### Poisson's ratio and volume per atom of crystals that contain silicon

Calculations with SevenNet-l3i5 in SevenNet 0.13.0 give the Poisson's ratio and volume per atom of the 10 crystals that contain silicon shown in the table.

| crystal | structure | Poisson's ratio | volume per atom (Å³) |
|---|---|---|---|
| SiGe5N8 | R-3m | 0.23 | 9.95 |
| HfSiGeSnO8 | Imm2 | 0.28 | 10.72 |
| MgZnSi2GeO8 | Cm | 0.25 | 11.09 |
| Mg2TiSiO6 | Cm | 0.27 | 11.28 |
| ZrSi4C5 | I-4 | 0.30 | 11.34 |
| La2MnSiO6 | P-1 | 0.37 | 12.00 |
| Co2RuSi6 | P-3m1 | 0.43 | 13.45 |
| HfNbSiC | R3m | 0.29 | 14.87 |
| Cd2Si2Sb3As | C2 | 0.35 | 29.63 |
| CdSiSb2 | I-42d | 0.36 | 31.37 |

The Poisson's ratio broadly follows the volume per atom: crystals whose volume per atom is larger mostly have a higher Poisson's ratio. Although the volume per atom of HfNbSiC is larger than that of La2MnSiO6 (14.87 Å³ against 12.00 Å³), its Poisson's ratio is lower (0.29 against 0.37).